The maximum atomic spin moment and maximum gap near the Fermi level of 7 point defects in crystals that contain fluorine are given in the table. All of them were obtained from calculations with BLYP in SIESTA. Before these calculations, the structures were relaxed with PBEsol, which is a different method from the one used for the values here.

```
crystal,crystal structure,defect,max. spin moment of an atom (μB),max. gap near the Fermi level (eV)
CrF3,R-3c,"Cr interstitial, cell of 33 atoms",3.688,0.90
Li2MnF5,C2/c,"Pt-doped, cell of 32 atoms",3.546,0.97
NiF2,P4_2/mnm,"Li-doped, cell of 24 atoms",1.793,0.73
NiPtF6,R-3,"Cu interstitial, cell of 33 atoms",1.594,0.31
AlF3,ReO3 type,"F interstitial, cell of 33 atoms",0.791,7.26
PdF4,I4_1md,"Co-doped, cell of 30 atoms",0.654,0.34
BaAlBO3F2,P-62c,"K-doped, cell of 48 atoms",0.065,6.58
```

Of the crystals in the table, the Cr interstitial in CrF3 has the largest maximum atomic spin moment (3.688 μB) and K-doped BaAlBO3F2 the smallest maximum atomic spin moment (0.065 μB). If you sort the crystals by maximum gap near the Fermi level, the maximum atomic spin moment jumps around without any clear trend.